Density of states near the Fermi level, substitution energy and change in volume per atom in a set of nitrogen-doped crystals

I calculated the density of states near the Fermi level, substitution energy and change in volume per atom of 10 nitrogen-doped crystals with PBEsol in VASP 6.6.1 and list the results in the table below.

| crystal | crystal structure | defect | DOS within 0.4 eV of the Fermi level (states/eV per atom) | substitution energy (eV) | change in volume (%) |
|---|---|---|---|---|---|
| ScS | rock salt | N-doped, cell of 32 atoms | 0.49 | 0.374 | -1.8 |
| WC | WC type | N-doped, cell of 36 atoms | 0.12 | -1.295 | -0.2 |
| Si3Ge2C | P3m1 | N-doped, +2.25% biaxial strain in the (0001) plane, cell of 24 atoms | 0.13 | -2.109 | 0.2 |
| TiIrO4 | Cmmm | N-doped, cell of 24 atoms | 0.39 | 3.357 | 0.3 |
| Si4PbC5 | P3m1 | N-doped, cell of 30 atoms | 0.07 | -0.504 | -0.6 |
| ZnCuO2 | P3m1 | N-doped, cell of 36 atoms | 0.71 | 2.707 | -0.3 |
| VSi3C4 | P3m1 | N-doped, cell of 32 atoms | 0.33 | -1.279 | -0.7 |
| CdCO | I2_12_12_1 | N-doped, cell of 24 atoms | 0.15 | 0.861 | -3.6 |
| LaC2 | I4/mmm | N-doped, cell of 24 atoms | 0.33 | -1.747 | -1.0 |
| TaSiC2 | R3m | N-doped, cell of 28 atoms | 0.36 | -1.436 | -0.8 |

Sorting the crystals by change in volume per atom reveals no clear pattern in the density of states near the Fermi level. In terms of change in volume per atom, N-doped TiIrO4 (0.3 %) and N-doped CdCO (-3.6 %) mark the two ends of the set.

All defects are neutral, and their energies refer to atoms exchanged with the pure elements.